Below are the surface energy and mean nearest-neighbour distance of 10 films that contain silicon. The values come from PET-OMat-S calculations done in UPET 0.3.1, not from measurement.

| crystal | crystal structure | film | surface energy (J/m²) | mean nearest-neighbour distance (Å) |
|---|---|---|---|---|
| SiO2(110) | C222_1 | 4.4 Å | 0.54 | 1.6387 |
| WSiC2(11-20) | P6_3mc | 7.7 Å | 1.94 | 1.8982 |
| NiRuSi2(100) | Pmn2_1 | 6.0 Å | 1.80 | 2.3012 |
| Ni2SiGe(010) | Pmc2_1 | 11.2 Å | 1.80 | 2.3047 |
| ZrFe2Si2(100) | I4/mmm | 7.6 Å | 2.46 | 2.3697 |
| CrSi2(0001) | P6_222 | 8.5 Å | 1.68 | 2.4182 |
| RuSi(001) | P2_13 | 7.0 Å | 2.10 | 2.4384 |
| WMoSi4(110) | Cmme | 7.8 Å | 2.43 | 2.4640 |
| Ti2SiGe(010) | P-6m2 | 7.0 Å | 1.37 | 2.4733 |
| Ti2SiTe6(010) | C2/m | 7.3 Å | 0.27 | 2.5797 |

The surface energy does not follow the mean nearest-neighbour distance in any clear way in this set.